The data set covers 11 crystals of two elements. Their band gap and volume per atom are computed values, from PBE+D4 calculations run in CP2K 2026.2.

```
crystal               band gap (eV)  volume per atom (Å³)
Li2S (antifluorite)             3.4                14.930
CdAg2 (P6_3/mmc)                0.0                19.375
CdCu2 (P6_3/mmc)                0.0                14.496
BAs (zinc blende)               1.2                13.576
CaF2 (Pnma)                     7.5                12.893
Cu2Te (antifluorite)            0.0                19.084
BiSe3 (P4/mmm)                  0.0                25.557
BiS3 (R3m)                      0.0                24.142
MgAu (CsCl type)                0.0                17.606
HgO (zinc blende)               0.0                18.384
HgTe (zinc blende)              0.0                35.671
```

- The values of volume per atom span from 12.893 Å³ (CaF2) up to 35.671 Å³ (HgTe).
- As a rule, though not without exception, a larger band gap is accompanied by a smaller volume per atom in this set.
- The trend does not hold for Li2S and CdCu2. Although Li2S has the larger band gap of the two (3.4 eV versus 0.0 eV), its volume per atom of 14.930 Å³ is larger than that of CdCu2 (14.496 Å³).

With PBE+D4, calculated band gaps generally fall below the measured ones.